Volume per atom and Young's modulus computed for crystals that contain titanium

The following table gives calculated values of volume per atom and Young's modulus for 8 crystals that contain titanium. All calculations used PET-MAD-S 1.6 and were run in UPET.

```
crystal             volume per atom (Å³)  Young's modulus (GPa)
HfTiH4 (R-3m)                       7.97                   76.2
Ti2Ta3V2C7 (R-3m)                  10.23                  391.3
HfTiN (Pmn2_1)                     13.77                  282.3
HfTiSiN (R3m)                      13.79                  233.2
Ti6VW3Si6 (P312)                   14.88                  260.7
TiAl2Cu (P3m1)                     15.06                   96.5
Ti2Ta2Si3Ge (Pmmm)                 15.38                  171.2
Zr2TiSi2 (P4/mbm)                  17.72                  212.7
```

Plotting the volume per atom against the Young's modulus for these entries gives no recognizable trend. Of the crystals in the table, 4 contain silicon. Their mean volume per atom is 15.44 Å³, against 11.76 Å³ for the others. The volume per atom is largest for Zr2TiSi2 and smallest for HfTiH4, at 17.72 Å³ and 7.97 Å³ respectively.